Table entries give the minimum direct gaps for 10 crystals that contain barium. These values come from G0W0@PBE calculations carried out in VASP. The structures were not relaxed at the level used here. They were relaxed beforehand with PBE. Mean atomic masses are taken from the formula of each crystal.

```
crystal             mean atomic mass (u)  minimum direct gap (eV)
BaCaSeO (P4/mmm)                   68.09                    2.888
Ba2ZrTiO6 (Fm-3m)                  50.97                    3.720
Ba2ZrTiO6 (P4mm)                   50.97                    3.963
BaO2 (I4/mmm)                      56.44                    3.981
BaHf2SnO6 (P4/mmm)                 70.90                    4.122
Ba2TiSnO6 (P4mm)                   53.72                    4.230
Ba2ZrTiO6 (Pmm2)                   50.97                    4.328
Ba2TaAlO6 (Fm-3m)                  57.86                    5.138
BaCaHf2O6 (P4/mmm)                 63.04                    5.336
BaCaF4 (P4/mmm)                    42.23                    9.514
```

- The minimum direct gap ranges from 2.888 eV for BaCaSeO to 9.514 eV for BaCaF4.
- The mean atomic mass and the minimum direct gap appear to vary independently of each other within this set.
- The mean minimum direct gap is 5.913 eV for the 3 crystals that contain calcium. It is 4.212 eV for all other crystals in the table.